# Computed band gap and shear modulus of crystals that contain cadmium

For 20 crystals that contain cadmium we calculated the band gap and shear modulus with LDA in the unnamed code, and the results are gathered in the table below.

| crystal | structure | band gap (eV) | shear modulus (GPa) |
|---|---|---|---|
| Mg5CdSe6 | P3m1 | 1.718 | 15 |
| ZnCd3Te4 | P-43m | 0.738 | 17 |
| ZnCd3Te2Se2 | Cmm2 | 0.432 | 18 |
| Mg3Zn2CdSe6 | P3m1 | 1.213 | 18 |
| ZnCd2Te2Se | Imm2 | 0.505 | 18 |
| ZnCd3TeSe3 | R3m | 0.462 | 18 |
| Zn2Cd2Te3Se | R3m | 0.187 | 19 |
| Mg2Zn3CdSe6 | P31m | 1.326 | 21 |
| MgZn3Cd2Se6 | P31m | 0.995 | 21 |
| Zn5CdS5O | P3m1 | 0.569 | 21 |
| MgZn4CdSe6 | P3m1 | 1.060 | 23 |
| CdAg | P4/mmm | 0.000 | 23 |
| Zn5CdTe6 | P3m1 | 0.959 | 23 |
| CdTe | rock salt | 0.000 | 25 |
| ZnCdO2 | P3m1 | 0.000 | 25 |
| V2Cd2O7 | C2/m | 2.346 | 29 |
| Zn5CdS6 | P3m1 | 1.604 | 32 |
| Mg2ZnCdO4 | P3m1 | 0.992 | 35 |
| MgSc4Al2Cd | R-3m | 0.000 | 46 |
| HfCd2SnO6 | C2/m | 1.981 | 60 |

In this table the band gap and the shear modulus show no clear relation to each other.

Band gaps calculated with LDA are usually smaller than measured ones.